## Values of minimum direct gaps for a set of crystals that contain silicon

For 7 crystals that contain silicon, I calculated the minimum direct gaps with HSE06 in VASP 6.6.1, and the results are in the table below. The crystal structures were relaxed with PBEsol before these calculations. The average atomic mass column needs no calculation beyond the formula itself.

| crystal | mean atomic mass (u) | minimum direct gap (eV) |
|---|---|---|
| SiO2 (Pna2_1) | 20 | 7.5 |
| HfSiO4 (Cmmm) | 45 | 3.6 |
| Hf2SiGeO8 (P2/m) | 49 | 3.5 |
| Os2Si3 (P-4c2) | 93 | 1.4 |
| SiGe (R-3m) | 50 | 1.2 |
| Tl2HgSiTe4 (I-42m) | 143 | 0.9 |
| Au2HgSiTeSe3 (Cm) | 123 | 0.4 |

Broadly speaking, a crystal with a larger minimum direct gap has a lower mean atomic mass, but the pattern is not strict. Os2Si3 doesn't follow this. Its minimum direct gap is larger than that of SiGe (1.4 eV against 1.2 eV), yet its mean atomic mass, 93 u, is higher than the 50 u of SiGe. Averaged over the 3 crystals that contain oxygen, the minimum direct gap comes to 4.9 eV. For the rest it is 1.0 eV.